### Table of minimum optical phonon frequency, mean nearest-neighbour distance and maximum zone-centre phonon frequency without LO shift for crystals that contain magnesium

For 10 crystals that contain magnesium, the table gives the minimum optical phonon frequency, mean nearest-neighbour distance and maximum zone-centre phonon frequency without LO shift as calculated with SevenNet-l3i5+D3(BJ). The calculations were run in SevenNet. The mean atomic mass is taken from the formula of each crystal and does not come from the calculations.

```json
[
  {"crystal": "KMgF3", "structure": "cubic perovskite", "min. optical phonon at Γ (cm⁻¹)": 150.56, "mean nearest-neighbour distance (Å)": 2.1736, "max. phonon at Γ, no LO shift (cm⁻¹)": 456.77, "mean atomic mass (u)": 24.1},
  {"crystal": "Mg4NiO5", "structure": "C2/m", "min. optical phonon at Γ (cm⁻¹)": 194.27, "mean nearest-neighbour distance (Å)": 2.0900, "max. phonon at Γ, no LO shift (cm⁻¹)": 555.49, "mean atomic mass (u)": 23.6},
  {"crystal": "MgI2", "structure": "R-3m", "min. optical phonon at Γ (cm⁻¹)": 58.21, "mean nearest-neighbour distance (Å)": 2.9158, "max. phonon at Γ, no LO shift (cm⁻¹)": 232.27, "mean atomic mass (u)": 92.7},
  {"crystal": "MgSc2PbO6", "structure": "Imm2", "min. optical phonon at Γ (cm⁻¹)": 42.24, "mean nearest-neighbour distance (Å)": 2.0528, "max. phonon at Γ, no LO shift (cm⁻¹)": 658.66, "mean atomic mass (u)": 41.7},
  {"crystal": "Mg3ZnF8", "structure": "Pmmm", "min. optical phonon at Γ (cm⁻¹)": 70.56, "mean nearest-neighbour distance (Å)": 1.9980, "max. phonon at Γ, no LO shift (cm⁻¹)": 511.94, "mean atomic mass (u)": 24.2},
  {"crystal": "Cs3MgCl5", "structure": "I4/mcm", "min. optical phonon at Γ (cm⁻¹)": 28.12, "mean nearest-neighbour distance (Å)": 2.8506, "max. phonon at Γ, no LO shift (cm⁻¹)": 371.19, "mean atomic mass (u)": 66.7},
  {"crystal": "MgTiO3", "structure": "cubic perovskite", "min. optical phonon at Γ (cm⁻¹)": -281.66, "mean nearest-neighbour distance (Å)": 2.0677, "max. phonon at Γ, no LO shift (cm⁻¹)": 638.91, "mean atomic mass (u)": 24.0},
  {"crystal": "MgSn3O4", "structure": "Pmm2", "min. optical phonon at Γ (cm⁻¹)": 77.69, "mean nearest-neighbour distance (Å)": 2.1170, "max. phonon at Γ, no LO shift (cm⁻¹)": 553.91, "mean atomic mass (u)": 55.6},
  {"crystal": "Mg4ZnO5", "structure": "Immm", "min. optical phonon at Γ (cm⁻¹)": 139.67, "mean nearest-neighbour distance (Å)": 2.1026, "max. phonon at Γ, no LO shift (cm⁻¹)": 602.39, "mean atomic mass (u)": 24.3},
  {"crystal": "MgSc2HfO6", "structure": "Imm2", "min. optical phonon at Γ (cm⁻¹)": -145.66, "mean nearest-neighbour distance (Å)": 2.0092, "max. phonon at Γ, no LO shift (cm⁻¹)": 686.06, "mean atomic mass (u)": 38.9}
]
```

Across most of the table, the crystals with a higher maximum zone-centre phonon frequency without LO shift are the ones with a smaller mean nearest-neighbour distance. Mg3ZnF8 and MgTiO3 are one counterexample. The maximum zone-centre phonon frequency without LO shift of MgTiO3 (638.91 cm⁻¹) is higher than that of Mg3ZnF8 (511.94 cm⁻¹), but the mean nearest-neighbour distance of MgTiO3 (2.0677 Å) is larger than that of Mg3ZnF8 (1.9980 Å). The largest mean nearest-neighbour distance in the table belongs to MgI2 (2.9158 Å), and the smallest to Mg3ZnF8 (1.9980 Å). By convention, the phonon frequencies in this table are given as negative when they are imaginary. A structure with such a frequency is not stable in its present form.